The table lists the change in volume per atom, substitution energy and distance to the site's neighbours of 11 point defects in crystals that contain copper, calculated with PBEsol in VASP 6.6.1.

```
crystal     crystal structure                      defect  change in volume (%)  substitution energy (eV)  mean distance to neighbours (Å)
Cu2ZnSnS4                 I-4  Re-doped, cell of 32 atoms                   2.5                      3.16                             2.23
Cu2ZnSnSe4              I-42m  Ga-doped, cell of 32 atoms                  -1.7                     -0.56                             2.44
ZnCu                CsCl type  Nb-doped, cell of 32 atoms                   1.9                      1.59                             2.60
Cr2CuSe4               spinel  Sb-doped, cell of 28 atoms                   5.5                      1.31                             2.65
CuPd                CsCl type  Ag-doped, cell of 32 atoms                   1.3                      0.50                             2.65
Al2Cu               CdI2 type  Co-doped, cell of 27 atoms                  -1.4                     -0.32                             2.66
TiAl4Cu                I4/mmm  Au-doped, cell of 24 atoms                   1.6                     -0.68                             2.70
Al3Cu                   P-3m1  Ga-doped, cell of 36 atoms                   0.0                      0.08                             2.76
Cu2HgBr4                I-42m  Bi-doped, cell of 35 atoms                   1.9                      0.76                             2.80
LaCu4Pd                   R3m  Au-doped, cell of 24 atoms                   0.9                      0.33                             2.81
AlCuIr                   Pmmm  Ag-doped, cell of 24 atoms                   1.5                      0.32                             2.82
```

Of all entries, the change in volume per atom is largest for Sb-doped Cr2CuSe4, at 5.5 %, and smallest for Ga-doped Cu2ZnSnSe4, at -1.7 %. Where the substitution energy is higher, the change in volume per atom is usually larger too. The trend does not hold for Ga-doped Al3Cu compared with Au-doped TiAl4Cu. With a substitution energy of 0.08 eV against -0.68 eV, Ga-doped Al3Cu still has the smaller change in volume per atom, 0.0 % against 1.6 %. Neutral defects only. The reference for exchanged atoms is the pure elements.